This table gives computed effective hole mass and effective electron mass for 17 crystals that contain oxygen. The calculations used LDA as implemented in Quantum ESPRESSO. Before computing these properties, we relaxed each structure with PBE. We list the mean atomic mass for reference. It derives from the formula, not from the calculations.

```
crystal            hole mass (mₑ)  mean atomic mass (u)  electron mass (mₑ)
SiCO4 (C222_1)               1.97                 17.35               0.573
MgSiO3 (R3c)                 1.79                 20.08               0.436
Na2GaCoO4 (P-3m1)            7.00                 29.83               1.829
ScAlGa2O6 (Cm)               2.36                 30.74               0.337
Mg4NbInO8 (I-4)              3.59                 30.92               0.406
ScInSiGeO7 (P1)              2.08                 33.86               0.431
ScInGe2O7 (C2)               1.51                 37.91               0.359
MgZn2CdO4 (P3m1)             0.60                 41.43               0.152
Na2WO4 (spinel)              4.25                 41.97               0.534
Si2GePbN4O2 (P1)             2.22                 42.40               0.589
SrZrO3 (I4/mcm)              2.28                 45.37               0.678
ZrHf2TiO8 (Pmm2)             2.78                 52.01               1.305
PbSbAsO6 (P312)              0.67                 55.54               0.357
Ga2InBiO6 (R-3)              2.18                 55.92               0.768
PbZrO3 (I4/mcm)              0.80                 69.28               0.308
PbZrO3 (Amm2)                0.61                 69.28               0.355
ScTaPb2O6 (Amm2)             0.61                 73.63               0.359
```

The effective electron mass reaches its maximum of 1.829 mₑ for Na2GaCoO4. Its minimum, 0.152 mₑ, belongs to MgZn2CdO4. In most cases, the crystals with a larger effective electron mass also have a larger effective hole mass. The trend does not hold for MgSiO3 and ScAlGa2O6. MgSiO3 has an effective electron mass of 0.436 mₑ, which is larger than the 0.337 mₑ of ScAlGa2O6. Its effective hole mass of 1.79 mₑ is still smaller than the 2.36 mₑ of ScAlGa2O6. The trend likewise fails for Ga2InBiO6 and Mg4NbInO8. With 0.768 mₑ against 0.406 mₑ, Ga2InBiO6 has the larger effective electron mass. The effective hole mass of Ga2InBiO6 (2.18 mₑ) is still smaller than that of Mg4NbInO8 (3.59 mₑ). For the 3 crystals that contain gallium, the effective electron mass averages 0.978 mₑ. For the others, it averages 0.489 mₑ.